This table contains 8 films that contain oxygen. Their surface energy, band gap and ionisation energy were not taken from experiment but calculated with r2SCAN in the unnamed plane-wave code.

| crystal | crystal structure | film | surface energy (J/m²) | band gap (eV) | ionisation energy (eV) |
|---|---|---|---|---|---|
| Sr3SiO(100) | Pnma | 14.1 Å | 0.64 | 0.268 | 1.84 |
| Ba3ZnN2O(110) | P4/mmm | 11.5 Å | 0.39 | 0.688 | 2.35 |
| ScIn2Cu3O6(010) | C2/m | 9.8 Å | 1.06 | 0.864 | 4.36 |
| ZnCdO2(110) | P4/mmm | 4.5 Å | 0.65 | 0.428 | 4.75 |
| SrZrTiPbO6(100) | I-4 | 8.6 Å | 1.17 | 2.899 | 6.00 |
| TiO2(001) | I4_1/amd | 9.6 Å | 1.29 | 1.826 | 6.46 |
| ScInO3(11-20) | R3c | 5.4 Å | 1.52 | 2.506 | 6.73 |
| ThSiO4(100) | I4_1/amd | 10.7 Å | 0.91 | 4.917 | 7.13 |

Of all entries, ThSiO4(100) has the highest ionisation energy, at 7.13 eV, and Sr3SiO(100) the lowest, at 1.84 eV. A tendency is seen for the band gap to be larger where the ionisation energy is higher. An exception to this tendency is ZnCdO2(110): its ionisation energy is higher than that of Ba3ZnN2O(110) (4.75 eV against 2.35 eV), yet its band gap is smaller (0.428 eV against 0.688 eV).